Calculations with r2SCAN in VASP 6.6.1 gave the gap between filled and empty levels and change in volume per atom of the 8 point defects in crystals that contain arsenic shown below.

```
crystal      crystal structure                      defect  gap between filled and empty levels (eV)  change in volume (%)
CdAs2                   I4_122                      25% Bi                                     0.319                  7.25
Al3CuAs2Se2              P-4m2  Sb-doped, cell of 32 atoms                                     1.194                  1.71
ZnGeAs2                  I-42d  Cd-doped, cell of 32 atoms                                     0.486                  1.56
GaAs                      Pa-3  In-doped, cell of 32 atoms                                     0.017                  1.40
In3As2P                   Pmm2  Ge-doped, cell of 24 atoms                                     0.000                  0.99
Al4AsP3                     Pm   S-doped, cell of 32 atoms                                     0.000                 -0.09
Al7Sb6As                   R3m                    3.57% Zn                                     0.000                 -0.21
Ga3In2SbAs4                R3m                      25% Cd                                     0.000                 -0.47
```

Where the gap between filled and empty levels is larger, the change in volume per atom is mostly larger too. The trend does not hold for Sb-doped Al3CuAs2Se2 against CdAs2 with 25% Bi. Although Sb-doped Al3CuAs2Se2 has a larger gap between filled and empty levels, 1.194 eV compared with 0.319 eV, its change in volume per atom of 1.71 % is smaller than the 7.25 % of CdAs2 with 25% Bi.